We report here the volume per atom, minimum direct gap and effective electron mass of 7 crystals that contain magnesium, as calculated at the PBEsol level in VASP.

```
crystal,structure,volume per atom (Å³),minimum direct gap (eV),electron mass (mₑ)
Mg3B2O6,Pnnm,9.3,5.6,0.4
Mg2Al3GaO8,R-3m,9.7,4.5,0.3
Ca2MgTe3,P-3m1,29.4,2.4,0.4
Mg3Zn5Se4S4,Pm,22.0,1.8,0.2
Mg2GaAuS4,I-42m,21.5,1.5,0.2
MgZn4O5,R-3m,9.7,1.3,0.2
Mg2CdTe2Se,P3m1,31.2,1.1,0.1
```

At 5.6 eV, the minimum direct gap of Mg3B2O6 is the largest in the set. The smallest value, 1.1 eV, belongs to Mg2CdTe2Se. Broadly speaking, the effective electron mass follows the minimum direct gap: where one is larger, the other is usually larger. Mg2Al3GaO8 and Ca2MgTe3 depart from this pattern: with 4.5 eV against 2.4 eV, Mg2Al3GaO8 has the larger minimum direct gap, yet its effective electron mass of 0.3 mₑ is smaller than the 0.4 mₑ found for Ca2MgTe3. Averaged over the 3 crystals that contain oxygen, the minimum direct gap is 3.8 eV. For the other crystals the mean is 1.7 eV.